Crystals that contain nickel, net spin moments per atom from calculation

Table contents: net spin moments per atom of 13 crystals that contain nickel, from rev-vdW-DF2 calculations performed with VASP. Structural relaxation was performed with PBEsol before the property calculations. Mean atomic mass is determined by the formula and was not computed.

<table>
<tr><th>crystal</th><th>structure</th><th>net moment per atom (μB)</th><th>mean atomic mass (u)</th></tr>
<tr><td>Fe3Ni5Pt8</td><td>Amm2</td><td>0.9</td><td>126</td></tr>
<tr><td>MnCoNiPt</td><td>Pmmm</td><td>1.1</td><td>92</td></tr>
<tr><td>CoNi2W</td><td>Pmmm</td><td>0.0</td><td>90</td></tr>
<tr><td>CoNi2Mo</td><td>Pmmm</td><td>0.0</td><td>68</td></tr>
<tr><td>ZrCo6NiGe5</td><td>P-6m2</td><td>0.0</td><td>67</td></tr>
<tr><td>CoNi</td><td>Fd-3m</td><td>1.1</td><td>59</td></tr>
<tr><td>Co3Ni5</td><td>P2/m</td><td>1.0</td><td>59</td></tr>
<tr><td>Fe2Co3Ni3</td><td>Pmmm</td><td>1.5</td><td>58</td></tr>
<tr><td>FeCoNi2</td><td>Pmmm</td><td>0.0</td><td>58</td></tr>
<tr><td>FeNi3</td><td>Cu3Au type</td><td>1.2</td><td>58</td></tr>
<tr><td>Fe2CoNi</td><td>P4/mmm</td><td>1.8</td><td>57</td></tr>
<tr><td>Ba2NiB6O12</td><td>R-3</td><td>0.1</td><td>28</td></tr>
<tr><td>NaVNiO4</td><td>Cmcm</td><td>0.3</td><td>28</td></tr>
</table>

The 5 crystals that contain iron have a mean net spin moment per atom of 1.1 μB, against 0.5 μB for the remainder. No correlation between net spin moment per atom and mean atomic mass can be identified from these values.